This table collects calculated values of minimum direct gap, ionisation energy and electron affinity for 7 films that contain strontium. The calculations used r2SCAN+D4 as implemented in VASP. The crystal structures had been relaxed beforehand with a different method, PBEsol.

| crystal | crystal structure | film | minimum direct gap (eV) | ionisation energy (eV) | electron affinity (eV) |
|---|---|---|---|---|---|
| SrZn2Sb2(10-11) | P-3m1 | 13.8 Å | 0.681 | 4.3 | 3.835 |
| SrTe(110) | rock salt | 18.7 Å | 1.806 | 4.3 | 2.541 |
| Sr4H7Br(001) | – | 14 Å, Br at the surface | 3.977 | 6.2 | 2.445 |
| Sr4H7Cl(001) | – | 14 Å, Cl at the surface | 4.000 | 5.8 | 2.121 |
| Sr2CN2Cl2(010) | C2/m | 10.6 Å | 3.800 | 4.8 | 1.071 |
| Sr2MgH6(10-10) | P-3m1 | 18.7 Å | 2.246 | 3.0 | 0.778 |
| Sr4H7F(001) | – | 14 Å, F at the surface | 3.558 | 4.3 | 0.754 |

The minimum direct gap is largest for Sr4H7Cl(001) (4.000 eV). It is smallest for SrZn2Sb2(10-11) (0.681 eV). The minimum direct gap and the ionisation energy mostly rise together in this table.

Sr2MgH6(10-10) and SrZn2Sb2(10-11) form an exception. The minimum direct gap of Sr2MgH6(10-10) (2.246 eV) is larger than that of SrZn2Sb2(10-11) (0.681 eV). Even so, the ionisation energy of Sr2MgH6(10-10) (3.0 eV) is lower than that of SrZn2Sb2(10-11) (4.3 eV). For the 4 crystals that contain hydrogen, the mean minimum direct gap is 3.445 eV. It is 2.096 eV for all other crystals.